Crystals of space group Cm that contain phosphorus: effective hole mass and formation energy

The table lists the effective hole mass and formation energy of 12 crystals of space group Cm that contain phosphorus, which we calculate with PBE in VASP. The formula alone fixes the mean atomic mass, so the calculations do not affect it.

| crystal | mean atomic mass (u) | hole mass (mₑ) | formation energy (eV/atom) |
|---|---|---|---|
| Ca2Mg4Bi3P | 83.5 | 0.140 | -0.617 |
| Ga3In2As2P3 | 68.2 | 0.089 | -0.312 |
| Ga4As3P | 66.8 | 0.077 | -0.360 |
| AlIn2AsP2 | 65.6 | 0.152 | -0.330 |
| AlGa7As5P3 | 61.4 | 0.119 | -0.385 |
| Al2Ga2InAsP4 | 50.7 | 0.230 | -0.436 |
| GaInBP3 | 48.0 | 0.346 | -0.075 |
| Al4Ga4As3P5 | 47.9 | 0.231 | -0.475 |
| Al2Ga5InP8 | 47.8 | 0.295 | -0.429 |
| Al3Ga2InP6 | 43.4 | 0.270 | -0.486 |
| YAl3P4 | 36.7 | 1.095 | -0.644 |
| Al2GaBP4 | 32.3 | 0.468 | -0.213 |

The table places YAl3P4 at the top in effective hole mass, with 1.095 mₑ, and Ga4As3P at the bottom, with 0.077 mₑ. Where the mean atomic mass is higher, the effective hole mass is usually smaller.

Ca2Mg4Bi3P and Ga4As3P run against this tendency: Ca2Mg4Bi3P has the higher mean atomic mass of the two (83.5 u against 66.8 u), yet its effective hole mass, 0.140 mₑ, is larger than that of Ga4As3P, 0.077 mₑ. GaInBP3 and Al3Ga2InP6 likewise break the pattern. GaInBP3 shows the higher mean atomic mass, 48.0 u compared with 43.4 u, but its effective hole mass is larger, at 0.346 mₑ compared with 0.270 mₑ for Al3Ga2InP6. For the 6 crystals that contain arsenic, the mean effective hole mass is 0.150 mₑ, while the remaining crystals average 0.436 mₑ. These results leave open whether all of the crystals can be made. Several exist only on paper.